### Calculated defect formation energy and gap between filled and empty levels for point defects in crystals that contain sulfur

The table lists the defect formation energy and gap between filled and empty levels of 7 point defects in crystals that contain sulfur, calculated with PBE in VASP.

<table>
<tr><th>crystal</th><th>crystal structure</th><th>defect</th><th>defect formation energy (eV)</th><th>gap between filled and empty levels (eV)</th></tr>
<tr><td>Al2S3</td><td>P6_1</td><td>S vacancy (site 2 of 3), cell of 29 atoms</td><td>1.041</td><td>2.287</td></tr>
<tr><td>Mg2SeS</td><td>F-43m</td><td>S vacancy, cell of 31 atoms</td><td>4.304</td><td>1.472</td></tr>
<tr><td>MgZn3Hg2S6</td><td>Cm</td><td>S vacancy (site 5 of 6), cell of 23 atoms</td><td>1.518</td><td>1.232</td></tr>
<tr><td>TiSn3Se2S6</td><td>Cm</td><td>S-on-Sn antisite (next to 5 S and 1 Se), cell of 24 atoms</td><td>2.421</td><td>0.308</td></tr>
<tr><td>ZnHgSeS</td><td>R3m</td><td>Se-on-S antisite, cell of 28 atoms</td><td>0.045</td><td>0.129</td></tr>
<tr><td>GeSn2Te2S</td><td>P3m1</td><td>Te-on-Sn antisite (3-fold site), cell of 24 atoms</td><td>1.549</td><td>0.000</td></tr>
<tr><td>MgCdS2</td><td>P3m1</td><td>Cd vacancy, cell of 35 atoms</td><td>4.213</td><td>0.000</td></tr>
</table>

No consistent trend connects the gaps between filled and empty levels to the defect formation energies in this set. A mean defect formation energy of 3.345 eV holds for the 3 crystals that contain magnesium. The rest average 1.264 eV.

The energies refer to neutral defects and to atoms taken from or returned to the pure elements.